For this exercise we computed the ionisation energy and band gap of 14 films that contain germanium with PBE0@PBE, using GPAW, and collected the results in the following table. The crystal structures used here had been relaxed beforehand with PBE.

| crystal | crystal structure | film | ionisation energy (eV) | band gap (eV) |
|---|---|---|---|---|
| SiGe(110) | zinc blende | 6.0 Å, H-capped | 5.48 | 2.922 |
| Ge2SnTe2S(010) | Cm | 6.3 Å | 5.30 | 1.587 |
| HfGeO4(001) | I4_1/a | 7.9 Å | 9.19 | 6.068 |
| SiGe5(100) | Imm2 | 6.1 Å, H-capped | 5.40 | 2.663 |
| Si3Ge(11-20) | P3m1 | 15.6 Å, H-capped | 5.09 | 2.098 |
| Ge15Sb2N18(0001) | – | 8 Å, Sb at the surface | 6.03 | 1.913 |
| Si2GeN4(010) | P2_1/m | 7.5 Å | 7.09 | 2.941 |
| ZrGeO4(001) | I4_1/a | 5.3 Å | 9.08 | 6.066 |
| Ge5Te3SeS(010) | Cm | 4.1 Å | 5.49 | 2.069 |
| SiGeO4(110) | C222_1 | 15.2 Å | 10.04 | 6.589 |
| Cs2GeF6(110) | Fm-3m | 13.0 Å | 10.28 | 8.867 |
| SiGeN2O(100) | P2_1 | 14.5 Å | 8.14 | 5.119 |
| GeSnN2(010) | Ima2 | 3.9 Å | 5.84 | 2.607 |
| GeSnO4(100) | P-42_1m | 7.0 Å | 9.74 | 3.911 |

As for the band gap, the two ends of the range are marked by Cs2GeF6(110) with 8.867 eV and by Ge2SnTe2S(010) with 1.587 eV. There is a general tendency in the table for the ionisation energy to increase as the band gap increases. Not every pair follows the trend. Compare SiGe5(100) and Ge15Sb2N18(0001): the band gap is 2.663 eV for SiGe5(100) and 1.913 eV for Ge15Sb2N18(0001), while the ionisation energy is 5.40 eV and 6.03 eV, so here the ionisation energy is lower for the crystal whose band gap is larger.